# A table of ionisation energy and band gap for sheets that contain tin

For 9 sheets that contain tin I computed the ionisation energy and band gap with r2SCAN in VASP. The table gives the results. I used structures that had been relaxed beforehand with PBE.

```
crystal    ionisation energy (eV)  band gap (eV)
ZrTiSnS6                      6.8           0.82
HgSnCl4                       7.1           2.12
CdSnBr6                       7.6           2.38
Sn4TeSeS2                     4.2           0.86
ZnSnBr6                       7.5           2.37
GeSnF8                       11.2           4.73
HgSnBr6                       7.4           2.25
GeSn2Se6                      6.2           0.63
SiSnF8                       11.2           5.08
```

Of all entries, SiSnF8 shows the largest band gap, at 5.08 eV, while the smallest band gap belongs to GeSn2Se6, at 0.63 eV. In general, where the band gap is larger, the ionisation energy tends to be higher too. This does not hold for Sn4TeSeS2 and ZrTiSnS6. With 0.86 eV against 0.82 eV, Sn4TeSeS2 has the larger band gap, yet its ionisation energy is lower: 4.2 eV against 6.8 eV.